Below are the maximum atomic spin moments of 8 crystals of space group Pmn2_1. The values come from r2SCAN calculations done in the unnamed plane-wave code, not from measurement. The crystal structures were relaxed beforehand with PBEsol, a different method from the one used for these values. The column with the mean atomic mass needs no calculation, since the formula fixes it.

| crystal | mean atomic mass (u) | max. spin moment of an atom (μB) |
|---|---|---|
| VCrO4 | 27.8 | 1.895 |
| NbCrO4 | 34.8 | 2.283 |
| MnFeP2 | 43.2 | 1.123 |
| TaVO4 | 49.3 | 1.435 |
| TaCrO4 | 49.5 | 2.341 |
| MnCo2MoP2 | 55.1 | 3.241 |
| Mn2PtRuAs2 | 92.6 | 3.687 |
| Mn2PtRuSb2 | 108.3 | 3.784 |

Mn2PtRuSb2 has the largest maximum atomic spin moment in the table, 3.784 μB, and MnFeP2 the smallest, 1.123 μB. The mean atomic mass and the maximum atomic spin moment broadly follow each other in this table: where one is higher, the other is mostly larger. An example that does not fit is MnFeP2, whose mean atomic mass (43.2 u) is higher than that of VCrO4 (27.8 u), although its maximum atomic spin moment (1.123 μB) is smaller than that of VCrO4 (1.895 μB). A further exception is TaVO4 compared with NbCrO4. The mean atomic mass of TaVO4 is higher (49.3 u versus 34.8 u), while its maximum atomic spin moment is smaller (1.435 μB versus 2.283 μB). If we take only the 4 crystals that contain oxygen, the mean maximum atomic spin moment is 1.989 μB, compared with 2.959 μB for the remaining ones.